Values of distance to the site's neighbours, density of states near the Fermi level and change in volume per atom for point defects in crystals that contain carbon

The following 10 point defects in crystals that contain carbon are shown with distance to the site's neighbours, density of states near the Fermi level and change in volume per atom. The calculations used PBEsol and were run in VASP.

```
crystal,crystal structure,defect,mean distance to neighbours (Å),DOS within 0.4 eV of the Fermi level (states/eV per atom),change in volume (%)
TaNbC2,Pmm2,"P-doped, cell of 32 atoms",2.4197,0.7,2.60
Ti3AlC,Pm-3m,"Ge-doped, cell of 40 atoms",2.8991,0.7,-0.35
Hf2SiC,Imm2,25% Sn,2.3580,0.6,4.32
Ti2InC,P6_3/mmc,12.5% Ag,3.0425,0.5,-0.58
Ti2AlC,P6_3/mmc,12.5% Ge,2.9323,0.4,-0.69
Hf2Ti3CN4,I4mm,25% Zr,2.2200,0.4,0.49
Zr4CN3,Pm-3m,25% Pb,2.3487,0.3,7.60
Ti4C3N,Pm-3m,"Cl-doped, cell of 32 atoms",2.3371,0.3,3.25
Zr2Hf2CN3,R3m,"Sc-doped, cell of 32 atoms",2.2950,0.3,-0.29
LaB2C2,P4/mbm,25% P,1.8696,0.2,10.25
```

Where the distance to the site's neighbours is larger, the density of states near the Fermi level is mostly higher as well. Ti2InC with 12.5% Ag and P-doped TaNbC2 go against this. The distance to the site's neighbours of Ti2InC with 12.5% Ag is larger, 3.0425 Å against 2.4197 Å. Yet its density of states near the Fermi level is lower, 0.5 states/eV per atom against 0.7 states/eV per atom.

Ti2AlC with 12.5% Ge and Hf2SiC with 25% Sn likewise do not follow the tendency. With 2.9323 Å, the distance to the site's neighbours of Ti2AlC with 12.5% Ge is larger than the 2.3580 Å of Hf2SiC with 25% Sn. Its density of states near the Fermi level of 0.4 states/eV per atom is nonetheless lower than 0.6 states/eV per atom. The 5 crystals that contain titanium have a mean distance to the site's neighbours of 2.6862 Å. The rest average 2.2582 Å. At 3.0425 Å, the distance to the site's neighbours of Ti2InC with 12.5% Ag is the largest here. The distance to the site's neighbours of LaB2C2 with 25% P, 1.8696 Å, is the smallest.